# Summary: volume per atom and lattice parameter c of crystals with the wurtzite structure

I calculated the volume per atom and lattice parameter c of 12 crystals with the wurtzite structure with TPSS, using VASP 6.6.1, and the values are collected below.

```json
[
  {"crystal": "BN", "volume per atom (Å³)": 5.97, "c (Å)": 4.225},
  {"crystal": "BeO", "volume per atom (Å³)": 6.98, "c (Å)": 4.397},
  {"crystal": "MgO", "volume per atom (Å³)": 11.98, "c (Å)": 5.036},
  {"crystal": "MnO", "volume per atom (Å³)": 13.61, "c (Å)": 5.321},
  {"crystal": "InN", "volume per atom (Å³)": 16.00, "c (Å)": 5.766},
  {"crystal": "GaP", "volume per atom (Å³)": 20.60, "c (Å)": 6.367},
  {"crystal": "ZnSe", "volume per atom (Å³)": 23.31, "c (Å)": 6.612},
  {"crystal": "CdS", "volume per atom (Å³)": 26.17, "c (Å)": 6.818},
  {"crystal": "InP", "volume per atom (Å³)": 26.27, "c (Å)": 6.880},
  {"crystal": "ZnTe", "volume per atom (Å³)": 29.08, "c (Å)": 7.129},
  {"crystal": "InAs", "volume per atom (Å³)": 29.21, "c (Å)": 7.133},
  {"crystal": "InSb", "volume per atom (Å³)": 35.96, "c (Å)": 7.651}
]
```

- I find the same order of crystals whether I sort by lattice parameter c or by volume per atom.
- Along InN 16.00 Å³, InP 26.27 Å³, InAs 29.21 Å³, InSb 35.96 Å³, one element goes down a group of the periodic table and the volume per atom goes up throughout.
- InSb has the largest volume per atom in the table (35.96 Å³), and BN has the smallest volume per atom (5.97 Å³).
- Taking the 3 crystals that contain oxygen separately, I get a mean volume per atom of 10.86 Å³. The other crystals average 23.62 Å³.